## Computed distance to the site's neighbours, maximum gap near the Fermi level and change in volume per atom across point defects in crystals that contain antimony

Calculated values of distance to the site's neighbours, maximum gap near the Fermi level and change in volume per atom are given for 10 point defects in crystals that contain antimony. The calculations used r2SCAN in the unnamed code.

| crystal | crystal structure | defect | mean distance to neighbours (Å) | max. gap near the Fermi level (eV) | change in volume (%) |
|---|---|---|---|---|---|
| BSbO4 | I4_1/amd | 25% Mo | 2.0611 | 1.4 | -0.347 |
| Ti2GaPt2Sb | I-42d | Nb-doped, cell of 24 atoms | 2.8960 | 0.9 | 0.563 |
| Al2Ga5Sb7 | Imm2 | Si-doped, cell of 28 atoms | 2.6413 | 0.5 | 0.586 |
| Ga3In2Sb5 | C2 | Zn-doped, cell of 30 atoms | 2.6310 | 0.3 | -0.402 |
| NbSbO4 | Pna2_1 | 12.5% Sn | 2.1844 | 1.3 | -0.043 |
| ZnSb2O4 | P4_2/mbc | Al-doped, cell of 28 atoms | 1.9250 | 2.3 | -4.852 |
| Al6SbAs5 | P3m1 | Hg-doped, cell of 48 atoms | 2.6141 | 1.1 | 0.671 |
| AlGa2Sb3 | C222_1 | 12.5% Mg | 2.7580 | 0.7 | 1.224 |
| Ga4GeSb2Se | I-42m | S-doped, cell of 40 atoms | 2.5001 | 0.3 | -0.719 |
| KSbO3 | R-3 | Pb-doped, cell of 40 atoms | 2.7479 | 3.3 | 1.788 |

Nb-doped Ti2GaPt2Sb has the largest distance to the site's neighbours (2.8960 Å), while Al-doped ZnSb2O4 has the smallest distance to the site's neighbours (1.9250 Å). As a tendency, a larger change in volume per atom goes with a larger distance to the site's neighbours.

For BSbO4 with 25% Mo and S-doped Ga4GeSb2Se the order is different: BSbO4 with 25% Mo has the larger change in volume per atom (-0.347 % versus -0.719 %), while its distance to the site's neighbours (2.0611 Å) is smaller than that of S-doped Ga4GeSb2Se (2.5001 Å). Splitting the table, the 4 crystals that contain oxygen give a mean distance to the site's neighbours of 2.2296 Å, and the rest give 2.6734 Å.